# Density of states near the Fermi level and formation energy for a set of crystals of space group P3m1

Collected here are the density of states near the Fermi level and formation energy of 15 crystals of space group P3m1, as obtained from PBEsol calculations in VASP.

```
crystal     DOS within 0.2 eV of the Fermi level (states/eV per atom)  formation energy (eV/atom)
SiSn3Pb2                                                         0.16                      0.2183
GaB3Sb2As2                                                       0.06                      0.2140
Sc3Ta2                                                           1.28                      0.1948
TiCuAg                                                           0.83                      0.0982
In2NiPd                                                          0.66                      0.0697
Co2PtRh                                                          1.12                      0.0649
GaBAsP                                                           0.12                      0.0302
Zn2AsI                                                           0.16                     -0.2858
Cd2AsBr                                                          0.15                     -0.3085
CoPdRuSi6                                                        0.35                     -0.4113
Al2CuRh2                                                         0.37                     -0.4919
CoNiPtSi6                                                        0.20                     -0.5171
Al2AsN                                                           0.11                     -0.5391
NbVN                                                             0.47                     -0.9759
ZrHfNbN3                                                         0.34                     -1.7330
```

As far as this table shows, the formation energy cannot be told from the density of states near the Fermi level. With 1.28 states/eV per atom, Sc3Ta2 shows the highest density of states near the Fermi level of the set, whereas GaB3Sb2As2, at 0.06 states/eV per atom, shows the lowest density of states near the Fermi level.

Calculations of this kind do not show whether all of these crystals can be made, and some of them exist only on paper.